For this exercise we take 14 crystals of space group P4/mmm that contain palladium and tabulate their mean nearest-neighbour distance and density of states near the Fermi level. Every value was calculated with r2SCAN, using the unnamed code.

```
crystal   mean nearest-neighbour distance (Å)  DOS within 0.2 eV of the Fermi level (states/eV per atom)
InCuPd2                                2.7473                                                       0.21
Zn2CuPd                                2.5612                                                       0.30
InPd2Sn                                2.8397                                                       0.36
AgPd                                   2.8234                                                       0.38
NiPdSn4                                2.7305                                                       0.38
In4NiPd                                2.6959                                                       0.41
Fe5Co4Pd                               2.4748                                                       0.42
Pd2SiGe                                2.6223                                                       0.42
TlPd5Se                                2.6434                                                       0.44
FePd                                   2.6752                                                       0.61
Y3Zn2Pd                                3.0477                                                       0.63
Mn4Co3Pd                               2.5040                                                       0.66
La2CuPd                                3.1636                                                       0.86
Ti2ZnPd                                2.7136                                                       1.00
```

Knowing the density of states near the Fermi level of a crystal in this table tells us little about its mean nearest-neighbour distance.